# Crystals of the NiAs type compared by lattice parameter c and density of states near the Fermi level

The table lists the lattice parameter c and density of states near the Fermi level of 8 crystals of the NiAs type, all calculated with r2SCAN+D3(BJ) in GPAW.

| crystal | c (Å) | DOS within 0.2 eV of the Fermi level (states/eV per atom) |
|---|---|---|
| AsS | 7.098 | 0.43 |
| GaTe | 7.036 | 0.24 |
| GaSe | 6.661 | 0.27 |
| GaS | 6.422 | 0.27 |
| GaAs | 6.290 | 0.38 |
| ZnSe | 6.088 | 0.08 |
| BeTe | 5.987 | 0.14 |
| GeC | 5.161 | 0.22 |

The density of states near the Fermi level is highest for AsS at 0.43 states/eV per atom and lowest for ZnSe at 0.08 states/eV per atom. As the density of states near the Fermi level grows, the lattice parameter c tends to grow with it, though not in every case. An exception appears between GaAs (density of states near the Fermi level 0.38 states/eV per atom, lattice parameter c 6.290 Å) and GaTe (density of states near the Fermi level 0.24 states/eV per atom, lattice parameter c 7.036 Å). The density of states near the Fermi level is higher for GaAs, but its lattice parameter c is smaller.